## Table of change in volume per atom and density of states near the Fermi level for point defects in crystals that contain zirconium

Calculations with r2SCAN in VASP 6.6.1 gave change in volume per atom and density of states near the Fermi level for 10 point defects in crystals that contain zirconium, as tabulated below.

\begin{tabular}{lrrrr}
\hline
crystal & crystal structure & defect & change in volume (\%) & DOS within 0.4 eV of the Fermi level (states/eV per atom) \\
\hline
Zr2HfTi3N6 & Cm & 16.7\% S & 9.6 & 0.398 \\
ZrTiCN & R3m & 25\% Sn & 3.4 & 0.306 \\
ZrHfCN & R3m & P-doped, cell of 28 atoms & 3.1 & 0.234 \\
Zr3O & R-3c & B-doped, cell of 32 atoms & 1.4 & 0.615 \\
ZrHfN2 & P-6m2 & 12.5\% C & 1.0 & 0.228 \\
ZrTi2C3 & P-3m1 & B-doped, cell of 24 atoms & 0.9 & 0.172 \\
ZrHfNbN3 & Imm2 & 20\% Ta & -0.1 & 0.315 \\
ZrN & NiAs type & 5.56\% Hf & -0.3 & 0.257 \\
Zr2HfN3 & P-3m1 & 25\% Nb & -1.9 & 0.318 \\
Zr3Sn & Pm-3n & 25\% Ge & -2.0 & 1.141 \\
\hline
\end{tabular}

In this table, density of states near the Fermi level and change in volume per atom show no clear relation. Mean change in volume per atom is 4.6 % for the 3 crystals that contain titanium and 0.2 % for the rest.